Here we collect calculated lattice parameter b and lattice parameter a for 6 crystals of space group Pmmm that contain nickel. The calculations used LDA and were run in Quantum ESPRESSO.

```
crystal      b (Å)  a (Å)
CoNi3Si8     5.297  3.766
MnNiPdPt     3.762  3.607
Fe2CoNi2Pd3  3.708  3.571
Fe2Ni2Pd3Ir  3.766  3.567
Fe2NiPt      3.566  2.586
MnCoNi2      3.527  2.387
```

Looking at the lattice parameter b column, the largest value is 5.297 Å for CoNi3Si8 and the smallest is 3.527 Å for MnCoNi2. The lattice parameter a and the lattice parameter b tend to go together in this table: a larger lattice parameter a usually comes with a larger lattice parameter b. Compare MnNiPdPt with Fe2Ni2Pd3Ir. Although MnNiPdPt has the larger lattice parameter a (3.607 Å versus 3.567 Å), its lattice parameter b of 3.762 Å is smaller than the 3.766 Å of Fe2Ni2Pd3Ir.